The table below lists the minimum optical phonon frequency, mean nearest-neighbour distance and band gap of 18 crystals that contain bromine, calculated with PBE+D3(BJ) in VASP.

| crystal | min. optical phonon at Γ (cm⁻¹) | mean nearest-neighbour distance (Å) | band gap (eV) |
|---|---|---|---|
| Zr2BrN2Cl (Pmm2) | 55.71 | 2.3208 | 1.83 |
| Cd2BrCl3 (P3m1) | 23.91 | 2.6825 | 2.86 |
| Sb2S2IBr (Pmn2_1) | 31.05 | 2.6824 | 1.70 |
| LiAlBr4 (Cmmm) | −56.28 | 2.5074 | 2.39 |
| Ca2H2BrCl (P4mm) | 108.88 | 2.5039 | 3.99 |
| HfTiAs2Br2 (Pm) | 80.89 | 2.5882 | 0.94 |
| Mg2PBr (R3m) | 55.75 | 2.4823 | 0.46 |
| Hf2BrN2Cl (Pmm2) | 58.71 | 2.3020 | 2.15 |
| ScNbBr2N2 (Pmm2) | −87.25 | 2.2598 | 0.85 |
| PdBr2 (C2/c) | 30.10 | 2.4530 | 0.49 |
| MgIBr (P3m1) | 78.42 | 2.7696 | 3.24 |
| Mg2BiBr (R3m) | 33.68 | 2.7818 | 0.00 |
| Zr2I3Br3 (Pm) | 43.19 | 2.7716 | 0.00 |
| Al2PBrCl2 (P2/m) | 16.69 | 2.2620 | 1.93 |
| SnPbBr6 (R3) | 28.40 | 2.6966 | 1.58 |
| Zn2SbBr (P3m1) | 19.33 | 2.6040 | 0.00 |
| CaBr2 (CdI2 type) | 98.40 | 2.8973 | 4.40 |
| TiBrN (Pmmn) | 69.33 | 2.1989 | 0.58 |

Within this set, the mean nearest-neighbour distance does not follow the minimum optical phonon frequency in any clear way. The mean nearest-neighbour distance ranges from 2.1989 Å for TiBrN to 2.8973 Å for CaBr2. In the table, a negative phonon frequency denotes an imaginary frequency. Its presence shows that the structure is not stable in this form.